Each row of the table corresponds to one of 7 films with (001) faces that contain chlorine and gives its mean nearest-neighbour distance and surface energy. The values were calculated with PET-OMAD-S using UPET.

| crystal | crystal structure | film | mean nearest-neighbour distance (Å) | surface energy (J/m²) |
|---|---|---|---|---|
| CsCl(001) | rock salt | 13.8 Å | 3.4063 | 0.084 |
| RbCl(001) | rock salt | 6.5 Å | 3.2069 | 0.110 |
| KCl(001) | rock salt | 12.5 Å | 3.0994 | 0.128 |
| NaCl(001) | rock salt | 8.4 Å | 2.7773 | 0.168 |
| AgCl(001) | rock salt | 8.2 Å | 2.6964 | 0.193 |
| Hg2P3Cl(001) | C2/c | 11.2 Å | 2.4003 | 0.600 |
| V2Cl(001) | C222 | 17.2 Å | 2.3486 | 3.975 |

The surface energy ranges from 0.084 J/m² for CsCl(001) up to 3.975 J/m² for V2Cl(001). Ranking the crystals by surface energy gives exactly the reverse of their order by mean nearest-neighbour distance, with no exceptions.